We computed the volume per atom and density of 6 crystals with the rock-salt structure that contain tin at the WC level in GPAW, and the table gathers the values. Unlike the calculated values, the mean atomic mass comes from the formula rather than from the calculations.

| crystal | volume per atom (Å³) | mean atomic mass (u) | density (g/cm³) |
|---|---|---|---|
| SiSn | 21.771 | 73 | 5.60 |
| SnSe | 26.184 | 99 | 6.27 |
| SnTe | 30.957 | 123 | 6.61 |
| SnAs | 23.358 | 97 | 6.88 |
| SnN | 14.111 | 66 | 7.81 |
| AuSn | 22.631 | 158 | 11.58 |

At the top end of the volume per atom values sits SnTe with 30.957 Å³. At the bottom end is SnN with 14.111 Å³. Crystals with a larger volume per atom tend to have a higher mean atomic mass as well, though not necessarily without exceptions. One exception is given by SnSe and AuSn: the volume per atom is larger for SnSe (26.184 Å³) than for AuSn (22.631 Å³), while the mean atomic mass is lower for SnSe (99 u) than for AuSn (158 u).